# Crystals of space group P6/mmm, calculated mean nearest-neighbour distance, lattice parameter c and density of states near the Fermi level

Listed below are the mean nearest-neighbour distance, lattice parameter c and density of states near the Fermi level of 12 crystals of space group P6/mmm. All values were obtained from calculations with PW91 in GPAW 26.7.0.

| crystal | mean nearest-neighbour distance (Å) | c (Å) | DOS within 0.2 eV of the Fermi level (states/eV per atom) |
|---|---|---|---|
| ScB2 | 2.05 | 3.521 | 0.31 |
| ZrBe5 | 2.25 | 3.462 | 0.26 |
| LaPb2 | 3.34 | 3.646 | 0.73 |
| ScBe5 | 2.26 | 3.526 | 0.26 |
| HfBe5 | 2.24 | 3.445 | 0.23 |
| LaGa2 | 2.79 | 4.452 | 0.54 |
| HfB2 | 2.05 | 3.497 | 0.10 |
| MnB2 | 1.91 | 2.954 | 0.32 |
| ZrB2 | 2.07 | 3.541 | 0.10 |
| LaCu2 | 2.73 | 3.854 | 0.65 |
| TiB2 | 1.96 | 3.231 | 0.14 |
| HfGa2 | 2.65 | 3.303 | 0.37 |

For most entries, a higher density of states near the Fermi level is accompanied by a larger mean nearest-neighbour distance. MnB2 and HfBe5 run against this tendency. Although MnB2 has the higher density of states near the Fermi level (0.32 states/eV per atom, compared with 0.23 states/eV per atom for HfBe5), its mean nearest-neighbour distance of 1.91 Å is smaller than the 2.24 Å of HfBe5. The 3 crystals that contain lanthanum have a mean density of states near the Fermi level of 0.64 states/eV per atom, the others one of 0.23 states/eV per atom.